For 10 crystals that contain lead, the table gives the density and volume per atom as calculated with SevenNet-0. The calculations were run in SevenNet.

```
crystal     structure  density (g/cm³)  volume per atom (Å³)
NbFe6Pb6       P6/mmm           11.414                  18.7
ZrHf2Pb3O9     P4/mmm            9.240                  14.5
HfTi2PbO6         R32            7.982                  12.0
PbF2         fluorite            7.535                  18.0
SnPb4Se5       I4/mmm            7.517                  29.7
SrZr2PbO6       I-42m            6.562                  14.5
Ca2TiPbO6       Fm-3m            5.351                  13.4
Sr6SnPbO2       Fm-3m            5.212                  28.2
K2CuPbI6        Fm-3m            4.311                  42.8
Ca2PbH6         P-3m1            4.052                  13.4
```

At 11.414 g/cm³, the density of NbFe6Pb6 is the highest in this set, while Ca2PbH6 has the lowest density, 4.052 g/cm³. The values in the table do not show any clear tendency linking the density with the volume per atom. To obtain the density, the workflow divides the mean atomic mass in u by the volume per atom in Å³ and multiplies the result by 1.6605, which converts it to g/cm³.